Crystals of space group Pm-3n: lattice parameter a, density and formation energy

VASP calculations with LAK give the lattice parameter a, density and formation energy of the 6 crystals of space group Pm-3n listed here. The column of mean atomic mass follows directly from each formula.

| crystal | a (Å) | density (g/cm³) | formation energy (eV/atom) | mean atomic mass (u) |
|---|---|---|---|---|
| Nb3Sb | 5.3758 | 8.56 | -0.3501 | 100 |
| Nb3Al | 5.2512 | 7.01 | -0.2558 | 76 |
| V3Sb | 4.9688 | 7.43 | -0.2411 | 69 |
| Ta3Sb | 5.3363 | 14.53 | -0.1293 | 166 |
| Ti3Cu | 5.0462 | 5.35 | 0.0094 | 52 |
| Ti3Hg | 5.2442 | 7.93 | 0.1037 | 86 |

Crystals with a higher mean atomic mass mostly have a larger lattice parameter a as well. An exception is V3Sb: its mean atomic mass is higher than that of Ti3Cu (69 u against 52 u), yet its lattice parameter a is smaller (4.9688 Å against 5.0462 Å).

The lattice parameter a ranges from 4.9688 Å for V3Sb to 5.3758 Å for Nb3Sb. Down the group, the lattice parameter a shows no steady trend: V3Sb 4.9688 Å, Nb3Sb 5.3758 Å, Ta3Sb 5.3363 Å.